Using VASP with PBEsol, we computed surface energy and minimum direct gap for 6 films with (110) faces. The values follow.

```
crystal	crystal structure	film	surface energy (J/m²)	minimum direct gap (eV)
Cs2SnI4Br2(110)	Imm2	19.8 Å	0.1	0.4
Pb2TeS(110)	P4/mmm	6.3 Å	0.1	0.8
YAl2N3(110)	Cmc2_1	15.0 Å	1.7	2.2
ZnTe(110)	zinc blende	8.6 Å	0.3	1.9
Mg3ZnO4(110)	P4/mmm	6.3 Å	0.9	2.9
Pb3Te2Se(110)	I4/mmm	6.3 Å	0.2	1.0
```

Where the minimum direct gap is larger, the surface energy is usually higher too. An exception: Mg3ZnO4(110) has the larger minimum direct gap (2.9 eV against 2.2 eV for YAl2N3(110)) but a lower surface energy (0.9 J/m² against 1.7 J/m²).